### Maximum shift of a host atom and outward shift of the neighbours for a set of point defects in crystals that contain gallium

Below are maximum shift of a host atom and outward shift of the neighbours of 21 point defects in crystals that contain gallium. They come from MACE-MPA-0 calculations run in MACE.

```
crystal      crystal structure                                                       defect  max. shift of a host atom (Å)  mean outward shift of neighbours (Å)
Al3Ga2InN6                  Cm                   Ga vacancy (site 1 of 2), cell of 35 atoms                          0.380                                  0.23
GaAlN2                    P3m1                   Al vacancy (site 3 of 3), cell of 47 atoms                          0.327                                  0.22
Al3GaSb4                    Cm            Sb-on-Al antisite (site 3 of 3), cell of 32 atoms                          0.208                                  0.20
Al2Ga3Sb4As                R3m  Sb-on-Al antisite (next to 1 As and 3 Sb), cell of 30 atoms                          0.226                                  0.20
Ga7InN8                   P3m1            In-on-Ga antisite (site 7 of 7), cell of 48 atoms                          0.157                                  0.16
Ga2O3                     R-3c                                 Ga vacancy, cell of 39 atoms                          0.194                                  0.14
Ga5As3P2                  Imm2                           As-on-P antisite, cell of 30 atoms                          0.079                                  0.07
Ga2InAu2              P6_3/mmc                                 Ga vacancy, cell of 29 atoms                          0.112                                  0.06
Al2GaInO6                   R3            Ga-on-Al antisite (site 2 of 2), cell of 40 atoms                          0.071                                  0.06
ScGaIn2O6                   R3                          In-on-Sc antisite, cell of 40 atoms                          0.066                                  0.05
Al2GaP3                   P3m1   Ga-on-P antisite (next to 1 Al and 3 Ga), cell of 24 atoms                          0.128                                  0.05
Ga6AsP5                   P3m1             Ga-on-P antisite (site 3 of 5), cell of 36 atoms                          0.038                                  0.04
GaBO3                     R-3c                                  B vacancy, cell of 39 atoms                          0.045                                  0.02
Al2Ga2Sb3P                 R3m    P-on-Ga antisite (next to 3 P and 1 Sb), cell of 32 atoms                          0.286                                  0.00
Al2Ga3InN6                  Cm                    N vacancy (site 5 of 6), cell of 35 atoms                          0.364                                 -0.07
MgGa2GeN4                  I-4            Ge-on-Ga antisite (site 1 of 2), cell of 40 atoms                          0.072                                 -0.07
GaIn2SbP2                 P3m1                    P vacancy (site 4 of 4), cell of 35 atoms                          0.788                                 -0.09
GaIn3N4                   P3m1                    N vacancy (site 2 of 4), cell of 31 atoms                          0.133                                 -0.12
Al2GaInP4                   Pm                          Al-on-In antisite, cell of 32 atoms                          0.150                                 -0.14
AlGa2InP4                  R3m                    P vacancy (site 2 of 8), cell of 47 atoms                          0.504                                 -0.35
AlGa2As3                Cmc2_1         As vacancy (next to 2 Al and 2 Ga), cell of 35 atoms                          0.456                                 -0.39
```

The largest outward shift of the neighbours belongs to the Ga vacancy in Al3Ga2InN6. The smallest belongs to the As vacancy in AlGa2As3. No clear pattern links the outward shift of the neighbours to the maximum shift of a host atom in this set.